The table lists the band gap, mean nearest-neighbour distance and density of 17 crystals that contain magnesium, calculated with TPSS in VASP 6.6.1. The mean atomic mass listed in the table is obtained from the formula and does not depend on the calculations.

```
crystal            structure  band gap (eV)  mean nearest-neighbour distance (Å)  mean atomic mass (u)  density (g/cm³)
Mg3CdS4                   Cm          2.801                                 2.47                 39.20            2.743
MgHgS2                 P-4m2          1.217                                 2.50                 72.25            4.820
MgZnS2                 P-4m2          2.797                                 2.38                 38.45            2.994
Sr2MgTeO6              Fm-3m          2.548                                 2.12                 42.31            5.558
Mg3HgSe2S2              P3m1          1.258                                 2.52                 61.95            3.981
Mg2Pb           antifluorite          0.000                                 2.98                 85.27            5.218
Mg4HfN4                P-43m          2.307                                 2.11                 36.86            4.646
MgGeN2                  P3m1          0.221                                 1.88                 31.24            4.309
MgAlSe2I                P2/m          1.263                                 2.61                 67.23            3.978
MgZrO3      cubic perovskite          0.774                                 2.22                 32.71            3.942
MgTiO3                   R3c          3.413                                 1.91                 24.03            3.861
MgPb2Se2S               P3m1          0.401                                 2.89                104.78            6.822
Mg2AsTe2            P6_3/mmc          0.000                                 2.85                 75.75            4.886
KMgF3       cubic perovskite          7.425                                 2.18                 24.08            3.075
MgSiAs2                I-42d          1.232                                 2.44                 50.56            3.528
MgZnTe2                 P3m1          1.439                                 2.71                 86.22            4.515
Mg2AgAu               P4/mmm          0.000                                 2.85                 88.36            8.204
```

A higher mean atomic mass is, for most entries, accompanied by a higher density. Compared with MgGeN2, MgSiAs2 combines a higher mean atomic mass (50.56 u versus 31.24 u) with a lower density (3.528 g/cm³ versus 4.309 g/cm³), contrary to the tendency stated above. Although the atoms of MgSiAs2 are heavier, it is the less dense of the two, because they take up more room: a volume per atom of 23.797 Å³ against 12.038 Å³ for MgGeN2. Since density is the mean atomic mass divided by the volume per atom, this accounts for the difference entirely.